The table below lists maximum zone-centre phonon frequency without LO shift, minimum optical phonon frequency and density for 11 crystals of four elements, calculated with MACE-MPA-0+D3(BJ) in MACE.

| crystal | structure | max. phonon at Γ, no LO shift (cm⁻¹) | min. optical phonon at Γ (cm⁻¹) | density (g/cm³) |
|---|---|---|---|---|
| InAgPt3O8 | R3m | 558.7 | 85 | 9.275 |
| BaSrHf2O6 | Fm-3m | 815.1 | −127 | 7.866 |
| YSc2In3N6 | C2/m | 513.7 | 128 | 6.716 |
| CuBiCl2O | Cmcm | 388.0 | −124 | 6.495 |
| InSbTeSe2 | R3m | 196.2 | 43 | 6.304 |
| MgZnSn2O6 | R3 | 613.0 | 123 | 6.084 |
| Ga5InTe5Se | Cm | 248.5 | 35 | 5.560 |
| BaCaCu4O4 | I-4m2 | 595.7 | −136 | 5.539 |
| BaSr2Zr3O9 | P-3m1 | 800.5 | −144 | 5.478 |
| InB3PN3 | Pmm2 | 1268.4 | −141 | 3.650 |
| WSiGe2O8 | P3m1 | 1087.5 | −156 | 3.054 |

- The highest density in the table belongs to InAgPt3O8 (9.275 g/cm³), the lowest to WSiGe2O8 (3.054 g/cm³).
- Crystals with a higher density tend to have a higher minimum optical phonon frequency as well, though not without exceptions.
- The tendency breaks for BaSrHf2O6 and MgZnSn2O6. Although the density of BaSrHf2O6 (7.866 g/cm³) is higher than that of MgZnSn2O6 (6.084 g/cm³), the minimum optical phonon frequency of BaSrHf2O6 (−127 cm⁻¹) is lower than that of MgZnSn2O6 (123 cm⁻¹).
- InAgPt3O8 and YSc2In3N6 are another exception: InAgPt3O8 has the higher density (9.275 g/cm³ against 6.716 g/cm³), yet its minimum optical phonon frequency is lower (85 cm⁻¹ against 128 cm⁻¹).
- Ga5InTe5Se and BaSr2Zr3O9 have nearly the same density (5.560 g/cm³ and 5.478 g/cm³) but clearly different minimum optical phonon frequency (35 cm⁻¹ and −144 cm⁻¹).

In this table an imaginary frequency is listed as a negative number. Any such entry shows that the structure, as given, is not stable.